This table contains calculated mean nearest-neighbour distance and surface energy for 15 films with (0001) faces. Method: PET-MAD-S 1.6. Code: UPET.

```
crystal	crystal structure	film	mean nearest-neighbour distance (Å)	surface energy (J/m²)
Sn3N4(0001)	P6_3/m	8.7 Å	2.007	1.729
Ba3GaN3(0001)	P6_3/m	8.5 Å	2.225	0.493
MoSi2(0001)	P6_222	6.6 Å	2.532	2.016
TaSiGe(0001)	P3_212	4.4 Å	2.563	2.007
Ru(0001)	hcp	10.6 Å	2.597	2.746
Ru3Mo(0001)	P6_3/mmc	6.5 Å	2.601	2.684
ScZn3(0001)	P6_3/mmc	6.6 Å	2.714	1.332
Mg2PtSn(0001)	P6_3/mmc	8.4 Å	2.735	1.076
Mg3Au(0001)	P6_3/mmc	17.0 Å	2.742	0.949
Te(0001)	P3_221	15.9 Å	2.766	0.498
YGa3(0001)	P6_3/mmc	9.0 Å	2.801	0.936
BaMo3Te3(0001)	P6_3/m	9.1 Å	2.809	0.843
Ge(0001)	P6_3/mmc	12.0 Å	2.892	0.369
Au(0001)	hcp	17.0 Å	2.903	0.730
Pb(0001)	hcp	14.6 Å	3.441	0.329
```

No crystal in the table exceeds Ru(0001) in surface energy (2.746 J/m²), and none falls below Pb(0001) (0.329 J/m²). A larger mean nearest-neighbour distance mostly goes with a lower surface energy in these crystals. Counter to this, Mg2PtSn(0001) combines a larger mean nearest-neighbour distance than Ba3GaN3(0001) (2.735 Å against 2.225 Å) with a higher surface energy (1.076 J/m² against 0.493 J/m²). Crystals that contain molybdenum (3 in the table) average 1.848 J/m² in surface energy, against 1.099 J/m² for the others.